**Exercise: band gap, density and volume per atom across crystals of space group Pa-3**

Here 10 crystals of space group Pa-3 are compared by their band gap, density and volume per atom, each value calculated with PBE as implemented in the unnamed code.

\begin{tabular}{lrrr}
\hline
crystal & band gap (eV) & density (g/cm³) & volume per atom (Å³) \\
\hline
MgTe2 & 1.13 & 5.18 & 29.88 \\
GaAs & 0.00 & 5.49 & 21.86 \\
BeSe2 & 0.75 & 5.29 & 17.46 \\
MgO2 & 3.87 & 3.19 & 9.78 \\
PtSb2 & 0.00 & 10.35 & 23.45 \\
FeS2 & 0.39 & 5.05 & 13.15 \\
BeTe2 & 0.00 & 6.30 & 23.23 \\
MgF2 & 6.73 & 3.28 & 10.52 \\
InC2 & 0.00 & 5.38 & 14.30 \\
As & 0.00 & 5.53 & 22.50 \\
\hline
\end{tabular}

Band gap and density tend to move in opposite directions here, a larger band gap mostly coming with a lower density. Against the tendency, MgTe2 combines a larger band gap than FeS2 (1.13 eV against 0.39 eV) with a density that is higher (5.18 g/cm³ against 5.05 g/cm³).